This table lists shear modulus and Debye temperature for 15 crystals of space group Imm2, all calculated with MACE-MPA-0 in MACE.

| crystal | shear modulus (GPa) | elastic Debye temperature (K) |
|---|---|---|
| FeCoPt | 79.84 | 350 |
| CoNi2Si3Ge3 | 43.47 | 367 |
| Fe2Ni4Ir3 | 106.65 | 401 |
| Hf2Ti4TaNbO16 | 82.18 | 526 |
| La3Lu | 12.39 | 136 |
| Ti2VW3N6 | 159.42 | 589 |
| CoNi2Cu4 | 65.85 | 402 |
| Si5Sn | 39.10 | 413 |
| MnCrSe2 | 24.61 | 258 |
| Cd2MoC2 | 20.60 | 232 |
| TaVN2 | 122.81 | 522 |
| Ta2NbCo12Mo | 100.21 | 442 |
| MgZn4O5 | 42.64 | 426 |
| HfTi3NbN5 | 127.63 | 617 |
| Al3Ga2AsP4 | 42.37 | 432 |

Roughly speaking, crystals with a higher shear modulus tend to have a higher Debye temperature too. One exception is FeCoPt against Si5Sn: FeCoPt has the higher shear modulus (79.84 GPa versus 39.10 GPa), but its Debye temperature is lower, 350 K versus 413 K. HfTi3NbN5 has the highest Debye temperature here, 617 K. At the other end is La3Lu, with 136 K.

One caveat: whether all of these crystals can be made is not something this kind of calculation shows, and some exist only on paper.